Calculated substitution energy and density of states near the Fermi level of point defects in crystals that contain tellurium

The table below lists the substitution energy and density of states near the Fermi level of 10 point defects in crystals that contain tellurium, as calculated with PBE+D3(BJ) in the unnamed plane-wave code.

| crystal | crystal structure | defect | substitution energy (eV) | DOS within 0.4 eV of the Fermi level (states/eV per atom) |
|---|---|---|---|---|
| NaAlTe2 | Amm2 | I-doped, cell of 36 atoms | -0.237 | 0.365 |
| Bi8TeSe3 | P3m1 | Sn-doped, cell of 48 atoms | 0.244 | 0.448 |
| Pt2TeSe2S | Pm | P-doped, cell of 24 atoms | 0.368 | 0.286 |
| Pt4TeSe6S | P3m1 | Cl-doped, cell of 48 atoms | 0.440 | 0.304 |
| Cu2TeSe | Pmm2 | Ag-doped, cell of 32 atoms | 0.323 | 0.443 |
| W3MoTe4S4 | Pm | As-doped, cell of 24 atoms | 1.417 | 0.276 |
| HfTiTe4 | P-3m1 | Ta-doped, cell of 24 atoms | 1.472 | 0.428 |
| MoTe2 | P2_1/m | Sb-doped, cell of 24 atoms | 0.634 | 0.361 |
| ZrHfTe2Se2 | P3m1 | As-doped, cell of 24 atoms | 1.526 | 0.258 |
| ZrHf2Te3Se3 | P3m1 | Sn-doped, cell of 36 atoms | 2.888 | 0.238 |

Of the crystals in the table, Sn-doped Bi8TeSe3 had the highest density of states near the Fermi level, at 0.448 states/eV per atom, and Sn-doped ZrHf2Te3Se3 the lowest, at 0.238 states/eV per atom. On the whole, where the density of states near the Fermi level was higher, the substitution energy was lower. This tendency did not hold for Ta-doped HfTiTe4 and P-doped Pt2TeSe2S. Although Ta-doped HfTiTe4 had the higher density of states near the Fermi level (0.428 states/eV per atom against 0.286 states/eV per atom), its substitution energy of 1.472 eV was higher than the 0.368 eV of P-doped Pt2TeSe2S.

Defect energies were computed for neutral defects, with atoms exchanged against the pure elements.